Crystals that contain lithium: band gap, volume per atom, effective hole mass and effective electron mass

The band gap, volume per atom, effective hole mass and effective electron mass of 10 crystals that contain lithium are collected here. Each value is the result of a calculation with PBE in VASP 6.6.1.

```
crystal            band gap (eV)  volume per atom (Å³)  hole mass (mₑ)  electron mass (mₑ)
LiAlF4 (R-3m)               6.40                  9.86            2.45                 0.6
NaLiGa2Te4 (I-4)            1.49                 33.31            0.39                 0.2
Li3Ag2BrCl4 (R3m)           1.88                 24.24            1.59                 0.5
NaLiSiH6 (F-43m)            1.54                  9.76            0.66                 0.5
LiC (Immm)                  3.30                 11.75            1.86                 0.6
Li4SnS3O (Cmc2_1)           1.75                 17.63            1.00                 0.5
LiBiO2 (P6_3/mmc)           0.66                 17.30            1.64                 0.4
KNaLi2I2Cl2 (R3m)           3.43                 27.72            0.82                 0.4
Li4SiO4 (Cmcm)              5.31                  9.22            2.79                 0.6
NaLi7O4 (R-3m)              2.24                 13.04            3.25                 0.5
```

The volume per atom ranges from 9.22 Å³ for Li4SiO4 to 33.31 Å³ for NaLiGa2Te4. Crystals with a larger volume per atom tend to have a smaller effective electron mass. Not every crystal fits. Li3Ag2BrCl4 has the larger volume per atom (24.24 Å³, against 17.30 Å³ for LiBiO2) but the larger effective electron mass (0.5 mₑ, against 0.4 mₑ). PBE typically overestimates volumes slightly. As a result, the densities are slightly lower than measured. These are calculated crystals, and the calculations do not show that all of them can be made. Some have never existed outside of paper.